Data on band gaps for crystals that contain silicon

The table below holds the band gaps of 13 crystals that contain silicon, obtained from G0W0@PBEsol calculations performed in VASP. Prior relaxation of the structures used LDA. Unlike the other columns, the mean atomic mass comes directly from the formula, not from the calculations.

```
crystal,structure,mean atomic mass (u),band gap (eV)
Si2Ge3Sn,Imm2,65.46,0.68
SiO2,P3_121,20.03,9.02
MgZnSi2O6,R3,24.18,7.48
HfSiO4,I-4m2,45.10,6.23
SiGe,zinc blende,50.36,0.97
In2SiGeO7,Cm,40.21,4.65
ZrSiO4,Pmmn,30.55,4.00
In2Si2O7,C2/m,36.16,5.26
SiGeSe2S2,C2,53.80,2.75
SiC,P6_3mc,20.05,3.15
SnSiO3,Amm2,38.96,2.26
RuSi,zinc blende,64.58,0.37
SiGe,R-3m,50.36,0.93
```

Crystals with a higher mean atomic mass tend to have a smaller band gap. Compared with SiC, HfSiO4 has a higher mean atomic mass, 45.10 u against 20.05 u, and nevertheless a larger band gap, 6.23 eV against 3.15 eV.

For the 7 crystals that contain oxygen, the band gap averages 5.56 eV, compared with 1.48 eV for the rest. A nearly equal mean atomic mass does not imply a similar band gap: SiO2 and SiC show 20.03 u and 20.05 u, but 9.02 eV and 3.15 eV. At the extremes of band gap lie SiO2, with 9.02 eV, and RuSi, with 0.37 eV.